The Poisson's ratio, transverse speed of sound, shear modulus and volume per atom of crystals of 5 elements

Here we collect 12 crystals of 5 elements and list their Poisson's ratio, transverse speed of sound, shear modulus and volume per atom. All values were calculated with MACE-MPA-0, using MACE 0.3.16.

| crystal | Poisson's ratio | transverse speed of sound (km/s) | shear modulus (GPa) | volume per atom (Å³) |
|---|---|---|---|---|
| Zn3CdHg2Se3S3 (Cm) | 0.3337 | 1.781 | 18.28 | 25.0 |
| Zn4Cd2TeSe2S3 (Cm) | 0.3249 | 2.014 | 19.70 | 24.7 |
| Zn3Be3Te2Se3S (P31m) | 0.2874 | 2.535 | 30.43 | 21.8 |
| BaZrAl4Si2Ge2 (P2/m) | 0.3051 | 2.713 | 30.66 | 21.4 |
| CsRbAl2As2O7 (Imm2) | 0.3054 | 2.335 | 19.57 | 19.0 |
| Y2Re4Si2BC (C2/m) | 0.3401 | 2.467 | 63.29 | 16.0 |
| Li16TaNbP8O (R3) | 0.2454 | 3.470 | 30.08 | 16.0 |
| NiPd3Pt2SiGe2 (Pm) | 0.3899 | 1.816 | 38.90 | 14.7 |
| BaSrZrRuO6 (F-43m) | 0.2963 | 3.534 | 76.28 | 14.0 |
| Y4HfTi2SnO14 (C2/m) | 0.2789 | 4.115 | 98.60 | 12.6 |
| Ti2MnAl2FeNi2 (P-4m2) | 0.2733 | 3.539 | 79.12 | 12.4 |
| Ta2NbVC2N2 (P3m1) | 0.3522 | 2.971 | 94.78 | 10.8 |

In most cases, going to a crystal with a larger volume per atom brings a lower shear modulus. The tendency does not hold everywhere. Take Zn3Be3Te2Se3S and CsRbAl2As2O7: Zn3Be3Te2Se3S has the larger volume per atom, 21.8 Å³ against 19.0 Å³, but its shear modulus of 30.43 GPa is higher than the 19.57 GPa of CsRbAl2As2O7. The volume per atom runs from 10.8 Å³ for Ta2NbVC2N2 up to 25.0 Å³ for Zn3CdHg2Se3S3.